Calculations with optB88-vdW, performed in CP2K 2026.2, provide the change in volume per atom, substitution energy, distance to the site's neighbours and maximum gap near the Fermi level of the 8 point defects in crystals that contain tin gathered in the following table.

\begin{tabular}{lrrrrrr}
\hline
crystal & crystal structure & defect & change in volume (\%) & substitution energy (eV) & mean distance to neighbours (Å) & max. gap near the Fermi level (eV) \\
\hline
YNbNi2Sn2 & R3m & Ba-doped, cell of 24 atoms & 4.26 & 2.458 & 3.17 & 0.2 \\
Ga4SnO8 & C2/m & Pb-doped, cell of 26 atoms & 4.02 & 3.760 & 2.19 & 0.7 \\
SnSb2Te4 & R-3m & I-doped, cell of 28 atoms & 1.77 & -0.233 & 3.30 & 0.2 \\
BaAu2SnS4 & C222\_1 & Bi-doped, cell of 32 atoms & 0.31 & 1.042 & 2.72 & 0.7 \\
PtSnS4 & P-3m1 & Bi-doped, +2\% biaxial strain in the (0001) plane, cell of 24 atoms & 0.11 & 1.126 & 2.73 & 0.4 \\
K2SnAs2S6 & P-3 & Mg-doped, cell of 33 atoms & -0.82 & -0.572 & 2.53 & 1.2 \\
BaSnS2 & P2\_1/c & Sr-doped, cell of 32 atoms & -1.20 & 0.070 & 3.09 & 1.6 \\
SnC & wurtzite & Al-doped, cell of 36 atoms & -1.48 & -1.184 & 2.07 & 1.5 \\
\hline
\end{tabular}

The substitution energy ranges from -1.184 eV for Al-doped SnC to 3.760 eV for Pb-doped Ga4SnO8. Crystals with a higher substitution energy tend to have a larger change in volume per atom as well. Not every pair follows this pattern. Although Bi-doped PtSnS4 has a higher substitution energy than I-doped SnSb2Te4, 1.126 eV versus -0.233 eV, its change in volume per atom of 0.11 % is smaller than that of I-doped SnSb2Te4, which is 1.77 %.

The defect energies are for neutral defects, with atoms exchanged with the pure elements.